# Density of states near the Fermi level and defect formation energy computed for chromium vacancies

The following table gives calculated values of density of states near the Fermi level and defect formation energy for 8 chromium vacancies. All calculations used r2SCAN and were run in VASP.

```
crystal   crystal structure                                      defect  DOS within 0.4 eV of the Fermi level (states/eV per atom)  defect formation energy (eV)
Ti3CrN4              P4/mmm                Cr vacancy, cell of 31 atoms                                                      0.341                          0.72
CrO2               P4_2/mnm                Cr vacancy, cell of 23 atoms                                                      0.332                          9.19
Cr                      bcc                Cr vacancy, cell of 31 atoms                                                      0.691                          3.17
Nb2Cr2CN             P2_1/m  Cr vacancy (next to 1 C), cell of 23 atoms                                                      0.456                          3.02
HfCr2              P6_3/mmc  Cr vacancy (site 1 of 2), cell of 35 atoms                                                      0.923                          3.54
Cr2FeS4              spinel                Cr vacancy, cell of 27 atoms                                                      0.270                          3.34
CrB                    Cmcm                Cr vacancy, cell of 23 atoms                                                      0.588                          2.22
ZrCr2           cubic Laves                Cr vacancy, cell of 23 atoms                                                      1.038                          3.37
```

The defect formation energy ranges from 0.72 eV for the Cr vacancy in Ti3CrN4 to 9.19 eV for the Cr vacancy in CrO2. Within this set, the defect formation energy does not follow the density of states near the Fermi level in any clear way.